We calculated the density and volume per atom of 11 crystals of four elements with MACE-MPA-0 in MACE 0.3.16, and the table summarizes the results. No calculation was needed for the mean atomic mass, since it follows from the formula.

```
crystal            density (g/cm³)  mean atomic mass (u)  volume per atom (Å³)
PdPt7Si4Ge4 (Cm)              12.2                 117.2                15.929
ScMnAu2O4 (P-3m1)              8.4                  69.7                13.808
Zr2NbMo3N6 (P3m1)              7.9                  53.9                11.393
Mg2In2HgBi (Pm)                7.4                 114.6                25.682
Sr2NbPbO6 (I4/m)               6.2                  57.1                15.288
CrAgWS4 (P2/m)                 5.2                  67.4                21.506
Al2GaInN4 (Pm)                 5.0                  36.8                12.153
Sc3GaIn2N6 (R3)                5.0                  43.2                14.419
ScAl2GaO6 (Imm2)               4.6                  26.5                 9.601
Al2InAuP4 (Pmm2)               4.6                  61.2                22.216
ScAlCO (P6_3mc)                3.6                  25.0                11.686
```

Crystals with a higher mean atomic mass mostly have a higher density as well, though this is a tendency and not a strict rule. CrAgWS4 and Zr2NbMo3N6 go against this trend. CrAgWS4 has the higher mean atomic mass of the two (67.4 u against 53.9 u), yet its density (5.2 g/cm³) is lower than that of Zr2NbMo3N6 (7.9 g/cm³). It may seem surprising that CrAgWS4 is less dense than Zr2NbMo3N6 although its atoms are heavier. The explanation is that they take up more room, 21.506 Å³ per atom against 11.393 Å³, and density is the mean atomic mass divided by the volume per atom. Of the crystals in the table, 4 contain aluminium. Their mean density is 4.5 g/cm³, while the others average 7.5 g/cm³.